**Results for crystals that contain silicon: density of states near the Fermi level, formation energy, mean nearest-neighbour distance and density**

The following table lists 10 crystals that contain silicon together with their density of states near the Fermi level, formation energy, mean nearest-neighbour distance and density, values that were obtained from LDA calculations carried out in CP2K 2026.2.

| crystal | structure | DOS within 0.2 eV of the Fermi level (states/eV per atom) | formation energy (eV/atom) | mean nearest-neighbour distance (Å) | density (g/cm³) |
|---|---|---|---|---|---|
| Si2Sn | antifluorite | 0.6 | 0.7826 | 2.7774 | 4.402 |
| Si2Sn | P6/mmm | 0.5 | 0.4632 | 2.6140 | 5.023 |
| Cd3Ni4Si3 | Pm | 0.3 | -0.2444 | 2.3770 | 7.706 |
| Na6SiSe | P-6m2 | 0.3 | -0.2832 | 2.8857 | 2.029 |
| ZrSi | Pnma | 0.2 | -1.0193 | 2.5701 | 5.854 |
| Si2GeC2 | R3m | 0.2 | 0.5959 | 1.9337 | 4.207 |
| Si4GeC3 | P-4m2 | 0.2 | 0.0828 | 1.9422 | 3.816 |
| Si6GeC | Pm | 0.1 | 0.2146 | 2.1267 | 3.083 |
| Si5C | Imm2 | 0.1 | 0.1311 | 2.0406 | 2.669 |
| Si3Sn2 | Imm2 | 0.1 | 0.1380 | 2.4817 | 4.378 |

No clear relation between the formation energy and the density of states near the Fermi level emerges from these results. Within this set, Si2Sn (antifluorite) has the highest formation energy, at 0.7826 eV/atom, whereas ZrSi has the lowest formation energy, at -1.0193 eV/atom. Averaging the formation energy separately gives 0.4613 eV/atom for the 3 crystals that contain tin and -0.0746 eV/atom for the rest of the table.